**Calculated volume per atom and formation energy of crystals that contain silicon**

The table below lists the calculated volume per atom and formation energy of 10 crystals that contain silicon, obtained with PBE in VASP.

```
crystal              volume per atom (Å³)  formation energy (eV/atom)
NbCo2MoSi2 (Pmn2_1)                  13.0                       -0.62
Nb4Mn2Si5 (Ibam)                     14.5                       -0.55
ZrSi (NiAs type)                     20.7                       -0.50
Si5Ge2C3 (Cm)                        14.0                        0.15
V3Fe2Si (Fd-3m)                      12.3                       -0.31
Zr2CoSi2 (C2/m)                      16.1                       -0.91
SiC2 (Imm2)                           8.9                        0.17
Si9C (R3m)                           18.5                        0.19
Si3P4 (P6_3/m)                       21.8                        0.08
Hf3TiSi2Ge2 (Fmmm)                   17.7                       -0.44
```

The formation energy spans from -0.91 eV/atom for Zr2CoSi2 up to 0.19 eV/atom for Si9C. The formation energy does not follow the volume per atom in any clear way across this set. Of the crystals in the table, 3 contain carbon. Their mean formation energy is 0.17 eV/atom, against -0.46 eV/atom for the others.